For this report, 8 point defects in crystals that contain sulfur were studied. Their change in volume per atom, distance to the site's neighbours and gap between filled and empty levels, as calculated with HSE06+D3 in VASP, are shown in the table.

```
crystal,crystal structure,defect,change in volume (%),mean distance to neighbours (Å),gap between filled and empty levels (eV)
P2S7,P-1,"Cl-doped, cell of 36 atoms",3.206,2.624,1.96
Sb2AsS2,C2/m,"In-doped, cell of 30 atoms",0.747,2.573,1.02
Sb2S3,Pnma,"As-doped, cell of 40 atoms",0.679,2.668,0.89
SiS2,CdI2 type,3.12% Se,0.666,2.409,2.14
GaS,R-3m,12.5% Al,0.117,2.339,2.55
Bi2Te2S,R-3m,"Sb-doped, cell of 35 atoms",-0.230,2.976,0.83
SnS2,P6_3mc,5.56% Se,-0.367,2.518,2.07
HgS,P3_221,16.7% Cd,-2.335,2.553,2.40
```

The distance to the site's neighbours ranges from 2.339 Å for GaS with 12.5% Al up to 2.976 Å for Sb-doped Bi2Te2S. When the crystals are compared, those with a larger gap between filled and empty levels usually show a smaller distance to the site's neighbours, though there may be exceptions. An exception is Cl-doped P2S7: its gap between filled and empty levels is larger than that of In-doped Sb2AsS2 (1.96 eV against 1.02 eV), yet its distance to the site's neighbours is larger (2.624 Å against 2.573 Å).